# Mean nearest-neighbour distance, formation energy and density of crystals that contain copper

Here we give the mean nearest-neighbour distance, formation energy and density for 12 crystals that contain copper. These are calculated values, obtained with PET-OMat-S in UPET. The mean atomic mass depends only on the formula, so it is not a result of the calculations.

| crystal | structure | mean nearest-neighbour distance (Å) | formation energy (eV/atom) | density (g/cm³) | mean atomic mass (u) |
|---|---|---|---|---|---|
| Cu2ZnSnS4 | Ama2 | 2.32 | -0.39 | 4.4 | 55 |
| VCuS2 | P-3m1 | 2.46 | -0.55 | 4.9 | 45 |
| Co5NiCu2 | P2/m | 2.47 | 0.07 | 9.0 | 60 |
| MnCu2SnSe4 | I-42m | 2.47 | -0.33 | 5.3 | 77 |
| CuPdSi2Ge2 | R3m | 2.49 | -0.01 | 6.1 | 62 |
| Ta4Co7Cu | C2/m | 2.50 | -0.17 | 13.0 | 100 |
| ZrTlCuS3 | Cmcm | 2.51 | -1.02 | 5.7 | 76 |
| Nb2Co2CuAg | Pmma | 2.54 | 0.20 | 9.1 | 79 |
| AlCoCuAg | I-4m2 | 2.61 | 0.04 | 7.9 | 64 |
| CuAg | P4/nmm | 2.61 | 0.06 | 9.6 | 86 |
| CuIrMo2 | P4mm | 2.64 | 0.13 | 12.7 | 112 |
| CuAg3 | Cu3Au type | 2.85 | 0.07 | 9.8 | 97 |

Crystals with a higher formation energy tend to have a higher density as well, though not without exceptions. The trend has exceptions. Co5NiCu2 has a higher formation energy than Ta4Co7Cu (0.07 eV/atom against -0.17 eV/atom), yet its density, 9.0 g/cm³, is lower than that of Ta4Co7Cu, 13.0 g/cm³. Of all the crystals in the table, Nb2Co2CuAg has the highest formation energy (0.20 eV/atom) and ZrTlCuS3 has the lowest formation energy (-1.02 eV/atom).